The table lists 7 films that contain hydrogen with their work function and density of states near the Fermi level, calculated with PBEsol in GPAW. The calculations used structures previously relaxed with PBE.

```
crystal       crystal structure                              film  work function (eV)  DOS within 0.2 eV of the Fermi level (states/eV per atom)
ZrH(101)               P4_2/mmc                             8.2 Å                3.96                                                       0.87
VMoH(010)                    Cm                             6.3 Å                4.11                                                       0.71
TiH2(111)              fluorite                            17.9 Å                4.24                                                       0.67
NiHI(11-20)            P6_3/mmc                            11.1 Å                5.23                                                       0.65
LuH2(111)                     –            14 Å, H at the surface                3.13                                                       0.16
Lu5H8I2(111)                  –            14 Å, I at the surface                3.54                                                       0.15
Sn3H(111)                     –  12 Å, H-capped, H at the surface                4.49                                                       0.03
```

Of all entries, the density of states near the Fermi level is highest for ZrH(101), at 0.87 states/eV per atom, and lowest for Sn3H(111), at 0.03 states/eV per atom. No clear relation between the work function and the density of states near the Fermi level is seen in this table.